We calculated density and mean nearest-neighbour distance for 16 crystals of space group I4/mmm. All values come from PET-OMat-S calculations carried out in UPET.

```
crystal       density (g/cm³)  mean nearest-neighbour distance (Å)
Mg4Cd2P2ICl5             3.55                                 2.61
Mg4CuO5                  4.15                                 2.11
LaSi2                    4.22                                 2.48
LaMn4Al8                 4.75                                 2.63
CsAuI3                   5.22                                 2.99
SrCu2Ge2                 6.35                                 2.65
Mg2Pb3Se5                6.58                                 2.80
In                       6.93                                 3.34
Sm2TeO2                  7.41                                 2.55
CdPb3Te4                 7.62                                 3.18
Al7CuRu8                 8.18                                 2.59
CrNi3                    8.65                                 2.48
FeNi3                    8.77                                 2.49
YPt2Sn2                 10.51                                 2.82
YIr2Si2                 10.59                                 2.55
Nb2W2C3                 11.47                                 2.15
```

The mean nearest-neighbour distance ranges from 2.11 Å for Mg4CuO5 to 3.34 Å for In. The density and the mean nearest-neighbour distance vary largely independently of one another across the table.